SIESTA calculations with PW91 gave the density of states near the Fermi level, maximum atomic spin moment and work function of the 6 films that contain nickel tabulated below. The structures used here are those relaxed with PBE.

```
crystal         crystal structure    film  DOS within 0.2 eV of the Fermi level (states/eV per atom)  max. spin moment of an atom (μB)  work function (eV)
Ni3Pt(111)             Cu3Au type   4.2 Å                                                       1.84                             0.764                4.97
NiPd(11-20)                  R-3m   8.1 Å                                                       1.69                             0.957                4.43
FeCoNi(11-20)                P3m1   5.0 Å                                                       1.22                             3.061                3.98
Fe2Ni9Pt(0001)              P-3m1  18.6 Å                                                       1.12                             3.091                4.94
MnCoNi2(110)                 Pmmm   8.3 Å                                                       1.05                             3.902                4.42
La2NiS4(100)               I4/mmm   9.4 Å                                                       0.47                             0.988                5.03
```

- Of these crystals, MnCoNi2(110) has the largest maximum atomic spin moment, at 3.902 μB, and Ni3Pt(111) the smallest maximum atomic spin moment, at 0.764 μB.
- As a rule, the density of states near the Fermi level is lower where the maximum atomic spin moment is larger.
- The tendency fails for Fe2Ni9Pt(0001) compared with La2NiS4(100): maximum atomic spin moment 3.091 μB against 0.988 μB, yet density of states near the Fermi level 1.12 states/eV per atom against 0.47 states/eV per atom, so its density of states near the Fermi level is higher despite its larger maximum atomic spin moment.